This memo covers 7 crystals that contain silicon. For each, entropy at 298 K and elastic constant C44 were calculated with PBEsol, using VASP.

```
crystal,structure,entropy at 298 K (J/(K·mol of atoms)),C44 (GPa)
NbSi2,P6_422,21.25,138.75
Si2GeSn,P-4m2,28.78,55.58
W3Si,Pm-3n,30.36,122.23
SiS2,P3_221,25.89,26.57
LiInSi,half-Heusler,28.60,47.88
HfSiSe,P4/nmm,28.54,99.03
ScAuSi,half-Heusler,30.39,64.10
```

NbSi2 has the highest elastic constant C44 in the table, at 138.75 GPa. SiS2 has the lowest, at 26.57 GPa. No clear link between the elastic constant C44 and the entropy at 298 K appears in these results.